Band gaps for a set of crystals that contain oxygen

This table holds calculated band gaps for 13 crystals that contain oxygen. The calculations were done in Quantum ESPRESSO at the TPSS level. All structures come from a preceding relaxation carried out with r2SCAN. The mean atomic mass is given by the formula of each crystal and was not computed.

```
crystal,band gap (eV),mean atomic mass (u)
SiO2 (Cc),6.2,20
Na2CO3 (C2/m),4.7,18
BaZrAl2O6 (R32),3.2,38
HfTiO4 (P-4m2),2.7,48
Ti3Zn2O8 (R-3m),2.2,31
Cr2O3 (R-3c),2.0,30
TaNbO5 (Pm),1.9,51
Mg3Zn5O8 (Pm),1.7,33
NaY2FeO6 (R-3),1.2,35
WO3 (P4/ncc),1.2,58
ZnO (rock salt),1.1,41
AuBO2 (P3m1),0.0,60
PtO (P4_2/mmc),0.0,106
```

There is a tendency for the band gap to be smaller when the mean atomic mass is higher. Compare HfTiO4 with Mg3Zn5O8. The mean atomic mass of HfTiO4 is higher (48 u against 33 u), while its band gap is larger (2.7 eV against 1.7 eV), contrary to the tendency. Likewise, BaZrAl2O6 does not follow the tendency when set beside Cr2O3. Although BaZrAl2O6 has a higher mean atomic mass than Cr2O3 (38 u and 30 u), its band gap is larger, at 3.2 eV against 2.0 eV for Cr2O3.